This section reports calculated values of the distance to the site's neighbours, change in volume per atom and density of states near the Fermi level for 9 point defects in crystals that contain titanium. All calculations were carried out in VASP at the PBEsol level.

| crystal | crystal structure | defect | mean distance to neighbours (Å) | change in volume (%) | DOS within 0.4 eV of the Fermi level (states/eV per atom) |
|---|---|---|---|---|---|
| TiTaNbC3 | P-3m1 | 25% Sc | 2.281 | 0.679 | 0.29 |
| Ti2CN | R-3m | 12.5% Mo | 2.144 | 0.499 | 0.33 |
| Hf3Ti2N5 | R-3m | 16.7% Sn | 2.185 | 2.266 | 0.35 |
| HfTiN2 | C2/m | 12.5% W | 2.189 | -1.025 | 0.38 |
| TiAl3CuPt | Amm2 | 25% Zn | 2.750 | 0.744 | 0.48 |
| HfTiN | Cmmm | 12.5% Pb | 2.498 | 1.859 | 0.52 |
| Ti2Ga2GeSn | P4mm | Cd-doped, cell of 24 atoms | 2.817 | -0.715 | 0.63 |
| Ti3AlC | Pm-3m | La-doped, cell of 40 atoms | 2.331 | 3.068 | 0.66 |
| TiZnPd2 | P4/mmm | 25% Mn | 2.725 | -0.954 | 0.69 |

- The highest density of states near the Fermi level in the table belongs to TiZnPd2 with 25% Mn (0.69 states/eV per atom), whereas the lowest density of states near the Fermi level is found for TiTaNbC3 with 25% Sc (0.29 states/eV per atom).
- Ordering the crystals by distance to the site's neighbours shows that the density of states near the Fermi level mostly follows. Those with a larger distance to the site's neighbours usually have a higher density of states near the Fermi level.
- A counterexample is provided by TiAl3CuPt with 25% Zn and La-doped Ti3AlC. The former has the larger distance to the site's neighbours, 2.750 Å as opposed to 2.331 Å, but the lower density of states near the Fermi level, 0.48 states/eV per atom as opposed to 0.66 states/eV per atom.
- The crystals TiAl3CuPt with 25% Zn and TiZnPd2 with 25% Mn have nearly the same distance to the site's neighbours (2.750 Å and 2.725 Å) but clearly different values of density of states near the Fermi level (0.48 states/eV per atom and 0.69 states/eV per atom).